In the table, 6 crystals that contain phosphorus are given with their Fermi velocity and density of states near the Fermi level, which were obtained from PBE calculations in CP2K 2026.2. All structures had been relaxed beforehand, with r2SCAN. Unlike the other columns, the mean atomic mass follows directly from the formula.

```
crystal	structure	mean atomic mass (u)	mean Fermi velocity (×10⁵ m/s)	DOS within 0.2 eV of the Fermi level (states/eV per atom)
InP	WC type	72.90	8.461	0.48
InP	rock salt	72.90	7.284	0.53
InP	NiAs type	72.90	6.695	0.35
NbP2	P6/mmm	51.62	6.441	0.68
MoP2	P6/mmm	52.63	5.569	0.60
HfTiPC	P3m1	67.34	2.923	0.58
```

A tendency can be seen for the mean atomic mass to be higher in crystals whose Fermi velocity is higher. NbP2 and HfTiPC go against this. Although the Fermi velocity of NbP2 (6.441 ×10⁵ m/s) is higher than that of HfTiPC (2.923 ×10⁵ m/s), a lower mean atomic mass is obtained for NbP2: 51.62 u against 67.34 u. Of all crystals in the table, HfTiPC has the lowest Fermi velocity (2.923 ×10⁵ m/s) and InP (WC type) the highest (8.461 ×10⁵ m/s).